### Crystals of three elements: band gap and formation energy

Below, the table shows the band gap and formation energy of 10 crystals of three elements, as we calculate them with rSCAN in VASP.

| crystal | band gap (eV) | formation energy (eV/atom) |
|---|---|---|
| B2SbAs (P-4m2) | 0.97 | 0.18 |
| WSiGe (I4mm) | 0.00 | −0.06 |
| NiSiGe (P4/nmm) | 0.00 | −0.20 |
| NbAl10W (P312) | 0.00 | −0.22 |
| Al4NiOs3 (Im-3m) | 0.00 | −0.54 |
| ZrTaC2 (P4/mmm) | 0.00 | −0.91 |
| ScInN2 (P-4m2) | 1.64 | −0.99 |
| SnSiO4 (P2_1) | 3.80 | −2.24 |
| MgSiO3 (R3c) | 6.44 | −2.92 |
| LiAlF4 (P-43m) | 8.16 | −3.57 |

At 0.18 eV/atom, the formation energy of B2SbAs is the highest formation energy in the table. The lowest formation energy belongs to LiAlF4, with −3.57 eV/atom. Most crystals follow one pattern here: the larger the band gap, the lower the formation energy. B2SbAs does not follow this trend. Its band gap is larger than that of NbAl10W (0.97 eV against 0.00 eV), but its formation energy is higher (0.18 eV/atom against −0.22 eV/atom).